The table below lists the electron affinity, band gap, surface energy and ionisation energy of 10 films with (001) faces. All values were calculated with PBEsol in GPAW.

| crystal | crystal structure | film | electron affinity (eV) | band gap (eV) | surface energy (J/m²) | ionisation energy (eV) |
|---|---|---|---|---|---|---|
| CsSbO2(001) | C2/c | 9.4 Å | 2.007 | 2.4 | 0.3 | 4.4 |
| Na2SO4(001) | Fddd | 12.3 Å | 2.095 | 4.9 | 0.3 | 7.0 |
| PtSnS(001) | P2_13 | 9.2 Å | 4.581 | 0.5 | 1.0 | 5.1 |
| TiSiO4(001) | P2_1 | 4.8 Å | 5.003 | 1.0 | 1.3 | 6.0 |
| RbAuTe(001) | Pmma | 14.4 Å | 2.641 | 0.9 | 0.1 | 3.6 |
| K4NaCl5(001) | I4/m | 6.1 Å | 1.296 | 5.0 | 0.1 | 6.3 |
| BaTiAg2Se4(001) | I222 | 12.6 Å | 4.345 | 0.7 | 0.3 | 5.1 |
| SrCuO2(001) | Cmcm | 3.9 Å | 3.795 | 0.4 | 0.9 | 4.2 |
| ZnSiO3(001) | C2/m | 5.5 Å | 4.626 | 2.5 | 0.9 | 7.1 |
| ZrTiO4(001) | C2/m | 13.0 Å | 3.649 | 3.1 | 0.6 | 6.7 |

A larger electron affinity usually goes together with a higher surface energy in this table. RbAuTe(001) and CsSbO2(001) run against this tendency. RbAuTe(001) has the larger electron affinity (2.641 eV against 2.007 eV), yet its surface energy is lower (0.1 J/m² against 0.3 J/m²). The 3 crystals that contain titanium have a mean electron affinity of 4.332 eV. For the others, the mean is 3.006 eV. The electron affinity ranges from 1.296 eV for K4NaCl5(001) to 5.003 eV for TiSiO4(001).